Minimum direct gap, volume per atom and effective electron mass were calculated for 10 crystals of three elements with PBE+D3(BJ) in SIESTA and are collected below.

| crystal | minimum direct gap (eV) | volume per atom (Å³) | electron mass (mₑ) |
|---|---|---|---|
| BPO4 (I-4) | 8.176 | 10.1 | 1.408 |
| CaBrCl (P2/m) | 4.652 | 29.7 | 0.800 |
| CaMg3H8 (Immm) | 3.372 | 11.1 | 0.669 |
| Ca2MgF6 (Immm) | 6.772 | 12.6 | 0.539 |
| GaAlP2 (P-4m2) | 1.716 | 20.5 | 0.469 |
| AgBiO2 (R-3m) | 1.995 | 18.9 | 0.435 |
| BaLiP (P-62m) | 0.718 | 25.0 | 0.343 |
| BaLi4N2 (I4_1/amd) | 1.121 | 14.7 | 0.300 |
| Al4As3P (Pm) | 1.748 | 22.5 | 0.295 |
| MgSiN2 (R3m) | 1.477 | 10.9 | 0.257 |

Where the minimum direct gap is larger, the effective electron mass is mostly larger too. Counterexample: minimum direct gap of Al4As3P is larger than that of BaLiP (1.748 eV, 0.718 eV), yet the effective electron mass of Al4As3P is smaller (0.295 mₑ, 0.343 mₑ). Averaged over the 3 crystals that contain calcium, the minimum direct gap is 4.932 eV. Over the rest it is 2.422 eV. BPO4 has the largest minimum direct gap in the table, 8.176 eV. BaLiP has the smallest, 0.718 eV.